Computed work function and density of states near the Fermi level of selected films that contain platinum

The table below gives the work function and density of states near the Fermi level of 9 films that contain platinum, calculated with LDA in VASP 6.6.1. All geometries had been relaxed with PBEsol prior to the calculations reported here.

```
crystal          crystal structure                     film  work function (eV)  DOS within 0.2 eV of the Fermi level (states/eV per atom)
TaAl2Pt(010)                Pmc2_1                   17.0 Å                 4.3                                                        0.7
PtSn(10-10)                      –   7 Å, Sn at the surface                 4.5                                                        0.5
Mn2PtIr(001)                  C2/m                    4.3 Å                 5.0                                                        1.5
Pt2SiGe(001)                P2_1/c                    7.3 Å                 5.1                                                        0.4
CoPtSiGe(110)                 P4mm                    4.6 Å                 5.2                                                        0.8
Ni8PtSi2Ge(010)                  –  10 Å, Pt at the surface                 5.3                                                        0.7
Ni4Pd2Pt3(001)                   –  12 Å, Pd at the surface                 5.3                                                        1.7
Pt4SiGe(100)                  C2/m                   13.3 Å                 5.3                                                        0.3
Zn2Co3Pt15(111)                  –  11 Å, Zn at the surface                 5.7                                                        1.4
```

The work function does not follow the density of states near the Fermi level in any clear way across this set. The largest work function in the table belongs to Zn2Co3Pt15(111), at 5.7 eV, and the smallest to TaAl2Pt(010), at 4.3 eV.